Minimum direct gap, electron affinity and ionisation energy of films with (11-20) faces

The minimum direct gap, electron affinity and ionisation energy shown for these 8 films with (11-20) faces come from WC calculations run in GPAW 26.7.0. Relaxation of the crystal structures was done first, with PBE.

| crystal | crystal structure | film | minimum direct gap (eV) | electron affinity (eV) | ionisation energy (eV) |
|---|---|---|---|---|---|
| GaP(11-20) | wurtzite | 3.9 Å | 2.09 | 3.7 | 5.7 |
| GaInAsN(11-20) | R3m | 3.8 Å | 1.99 | 3.5 | 5.3 |
| Ga2SbAs(11-20) | R3m | 8.5 Å | 0.88 | 3.9 | 4.7 |
| GaAlN2(11-20) | R3m | 9.5 Å | 2.08 | 3.8 | 5.7 |
| CsRbH2(11-20) | R-3m | 11.0 Å | 2.16 | 1.0 | 3.0 |
| AlGaPN(11-20) | R3m | 5.3 Å | 0.80 | 4.7 | 5.3 |
| SnPb2SeS2(11-20) | P3m1 | 8.5 Å | 1.17 | 3.3 | 4.4 |
| Li2HfF6(11-20) | P-31m | 7.5 Å | 4.08 | 3.3 | 7.4 |

Of the crystals listed, Li2HfF6(11-20) has the largest minimum direct gap, at 4.08 eV, and AlGaPN(11-20) the smallest, at 0.80 eV. A larger minimum direct gap mostly goes with a smaller electron affinity. GaP(11-20) runs against this: its minimum direct gap is larger than that of SnPb2SeS2(11-20) (2.09 eV against 1.17 eV), yet its electron affinity is larger (3.7 eV against 3.3 eV). Averaged over the 5 crystals that contain gallium, the minimum direct gap is 1.57 eV, against 2.47 eV for the rest.